Below are electron affinity and ionisation energy of 14 films with (11-20) faces, calculated with r2SCAN using the unnamed code.

```
crystal,crystal structure,film,electron affinity (eV),ionisation energy (eV)
KBrO3(11-20),–,"12 Å, O at the surface",2.19,6.8
MgZnSe2(11-20),R3m,8.3 Å,3.39,6.2
ZnAlPS(11-20),R3m,13.4 Å,3.89,6.1
Mg2Hg2SeS3(11-20),R3m,6.3 Å,3.99,6.1
AlGa4P5(11-20),R3m,3.9 Å,3.67,5.9
MgS2(11-20),R-3m,15.9 Å,3.93,5.3
Si3Sn(11-20),P3m1,"6.0 Å, H-capped",2.96,5.3
Al4GaSb5(11-20),R3m,8.7 Å,4.05,5.0
MgBe2As2(11-20),P-3m1,7.5 Å,3.49,5.0
WMoSi2C4(11-20),P3m1,4.6 Å,4.60,4.9
AlInCu2O4(11-20),P-3m1,4.7 Å,3.94,4.5
Sc2InCu3O6(11-20),–,"10 Å, In at the surface",3.31,4.4
Sc2BiP(11-20),P6_3/mmc,5.7 Å,4.21,4.3
YSc2Cu3O6(11-20),–,"10 Å, Y at the surface",1.20,3.3
```

Sorting the table by ionisation energy leaves the electron affinity without any clear pattern. KBrO3(11-20) and YSc2Cu3O6(11-20) mark the two ends of the range in ionisation energy, with 6.8 eV and 3.3 eV. The 3 crystals that contain scandium have a mean ionisation energy of 4.0 eV, the others one of 5.6 eV.